The following table holds 12 crystals that contain phosphorus. For each of them the minimum direct gap, Poisson's ratio and volume per atom were calculated with PBE, and the program used was the unnamed code.

```
crystal           minimum direct gap (eV)  Poisson's ratio  volume per atom (Å³)
AlIn3As2P2 (R3m)                    0.281            0.273                26.422
GaIn2P3 (Cm)                        0.660            0.265                24.493
Al4SbAsP2 (Pm)                      0.655            0.256                23.661
Al6SbAs3P2 (Cm)                     1.333            0.262                23.547
BeCdSn2P4 (I-4)                     0.719            0.257                22.969
AlGa2As2P (Pm)                      0.992            0.237                22.661
Al2AsP (Cm)                         1.756            0.257                22.135
GaAlP2 (Pmn2_1)                     1.647            0.245                20.883
AlGa4P5 (I-4m2)                     1.621            0.234                20.875
ZnCdP4 (F222)                       1.590            0.250                20.865
GaPO4 (I-4)                         4.874            0.200                15.594
Li2TaPO6 (R-3)                      3.893            0.222                 9.120
```

The Poisson's ratio is highest for AlIn3As2P2, at 0.273, and lowest for GaPO4, at 0.200. As a rule of thumb, a larger volume per atom goes with a higher Poisson's ratio in this table, with some exceptions. AlGa2As2P and ZnCdP4 go against the tendency. Although the volume per atom of AlGa2As2P is larger (22.661 Å³ versus 20.865 Å³), its Poisson's ratio is lower than that of ZnCdP4 (0.237 versus 0.250). The 5 crystals that contain arsenic have a mean Poisson's ratio of 0.257, the others one of 0.239. Keep in mind that PBE usually overestimates volumes slightly. The densities are therefore slightly too low.